Table of mean nearest-neighbour distance, density and maximum atomic spin moment for crystals that contain nitrogen

GPAW was used with PBEsol to calculate the mean nearest-neighbour distance, density and maximum atomic spin moment of the 8 crystals that contain nitrogen tabulated below.

| crystal | mean nearest-neighbour distance (Å) | density (g/cm³) | max. spin moment of an atom (μB) |
|---|---|---|---|
| TiCrSiN (R3m) | 2.1243 | 5.188 | 0.45 |
| NaTiBrN (R3m) | 2.3565 | 4.325 | 0.65 |
| Ni4N (Pm-3m) | 1.9912 | 8.304 | 0.66 |
| RbVCuN2 (P-4m2) | 2.1629 | 4.785 | 0.85 |
| Mn2AsN (P-6m2) | 2.1186 | 7.963 | 1.04 |
| TiCrCN (Pmmm) | 2.0648 | 5.723 | 2.05 |
| HfCr2N3 (I4/mmm) | 2.0322 | 9.148 | 2.45 |
| NbCrSi4N6 (P-3m1) | 1.9593 | 5.259 | 2.76 |

There is a broad tendency for a larger maximum atomic spin moment to go with a smaller mean nearest-neighbour distance. One counter-example is Mn2AsN, whose maximum atomic spin moment of 1.04 μB is larger than the 0.66 μB of Ni4N. Even so, its mean nearest-neighbour distance is larger, at 2.1186 Å compared with 1.9912 Å. The largest maximum atomic spin moment in the table belongs to NbCrSi4N6 (2.76 μB), and the smallest to TiCrSiN (0.45 μB). Averaged over the 4 entries that contain chromium, the maximum atomic spin moment is 1.93 μB, compared with 0.80 μB for the rest.